## Values of maximum zone-centre phonon frequency without LO shift and volume per atom across crystals that contain sulfur

The table below holds the maximum zone-centre phonon frequency without LO shift and volume per atom of 12 crystals that contain sulfur, obtained from PET-OMat-S calculations performed in UPET.

| crystal | structure | max. phonon at Γ, no LO shift (cm⁻¹) | volume per atom (Å³) |
|---|---|---|---|
| Ge2Bi2Te3S2 | Cm | 295.2 | 32.3 |
| SnPbTeS | R3m | 160.9 | 30.0 |
| Cd2Hg6Se3S5 | P3m1 | 258.8 | 28.2 |
| Ca5SeS4 | C2/m | 265.3 | 24.0 |
| AlTlSeS | R3m | 347.9 | 22.8 |
| Mg3Zn3Cd2S8 | Cmm2 | 370.2 | 22.7 |
| CuInS2 | P-4m2 | 289.0 | 21.7 |
| V2MnCuS7 | C2 | 416.1 | 20.3 |
| Li3PS4 | I-42m | 517.8 | 19.8 |
| Zn4HgSnS6 | P-3m1 | 269.9 | 18.9 |
| Li4SeS | R-3m | 396.6 | 16.7 |
| CoSO4 | Cmcm | 1152.0 | 11.5 |

Crystals with a larger volume per atom tend to have a lower maximum zone-centre phonon frequency without LO shift. Mg3Zn3Cd2S8 departs from this trend: its volume per atom of 22.7 Å³ exceeds the 18.9 Å³ of Zn4HgSnS6, yet its maximum zone-centre phonon frequency without LO shift of 370.2 cm⁻¹ is higher than the 269.9 cm⁻¹ of Zn4HgSnS6. Ge2Bi2Te3S2 and Ca5SeS4 break the trend as well: the volume per atom of Ge2Bi2Te3S2 is larger (32.3 Å³ against 24.0 Å³), while its maximum zone-centre phonon frequency without LO shift is higher (295.2 cm⁻¹ against 265.3 cm⁻¹). At the extremes of volume per atom lie Ge2Bi2Te3S2, with 32.3 Å³, and CoSO4, with 11.5 Å³.